### Table of band gap, mean nearest-neighbour distance and density for crystals of space group Pnma

The band gap, mean nearest-neighbour distance and density shown here for 11 crystals of space group Pnma are calculated values. VASP was used, with PBE as the method. Mean atomic masses are taken from the formulas and are not results of the calculations. Band gaps calculated with PBE are usually smaller than measured ones.

| crystal | band gap (eV) | mean nearest-neighbour distance (Å) | density (g/cm³) | mean atomic mass (u) |
|---|---|---|---|---|
| BaCO3 | 4.3 | 1.578 | 3.76 | 39 |
| CaSO3 | 4.4 | 1.722 | 2.78 | 24 |
| CaH2 | 3.0 | 2.292 | 1.96 | 14 |
| AgAsS | 0.0 | 2.353 | 4.91 | 72 |
| CoPdAs | 0.0 | 2.389 | 9.65 | 80 |
| PtWSi | 0.0 | 2.398 | 15.30 | 136 |
| PdSn | 0.0 | 2.698 | 9.36 | 113 |
| Sc2Se3 | 0.2 | 2.763 | 5.07 | 65 |
| AgTe | 0.3 | 2.813 | 7.15 | 118 |
| CaHfTe3 | 0.3 | 2.937 | 6.42 | 120 |
| CsPbI3 | 2.5 | 3.367 | 4.93 | 144 |

Density and band gap tend to run in opposite directions: where the density is higher, the band gap is mostly smaller. An exception is found for AgTe and AgAsS: the density of AgTe is higher (7.15 g/cm³ against 4.91 g/cm³), yet its band gap is larger (0.3 eV against 0.0 eV).